**Calculated band gap on the k-point mesh and maximum atomic spin moment of crystals of four elements**

The table lists the band gap on the k-point mesh and maximum atomic spin moment of 9 crystals of four elements, calculated with r2SCAN in VASP 6.6.1. Before the property calculations, each structure was relaxed with PBE+U. Gaps under 0.1 eV are given as zero. Mean atomic masses follow directly from the formulas and are not calculation results.

| crystal | structure | gap on the k-point mesh (eV) | mean atomic mass (u) | max. spin moment of an atom (μB) |
|---|---|---|---|---|
| V4MnFeO12 | C2 | 0.39 | 28.1 | 4.4 |
| SrV2As2O8 | R-3 | 0.75 | 35.9 | 2.5 |
| Zr3CoO4F6 | Fm-3m | 2.42 | 36.5 | 2.8 |
| YCr3AgO8 | P3m1 | 0.00 | 37.0 | 2.4 |
| CsTaCr3O9 | Pmn2_1 | 0.00 | 43.8 | 2.4 |
| KCoAgO2 | P-1 | 0.00 | 47.6 | 2.8 |
| KFeW2O8 | P-3m1 | 2.16 | 49.2 | 4.2 |
| VTlOF4 | P2_1/c | 2.68 | 49.6 | 0.0 |
| LiCrPt2O4 | P4/nmm | 0.00 | 64.1 | 3.3 |

The 3 crystals that contain chromium have a mean band gap on the k-point mesh of 0.00 eV, the others one of 1.40 eV. Within these crystals, the band gap on the k-point mesh gives little guide to the maximum atomic spin moment.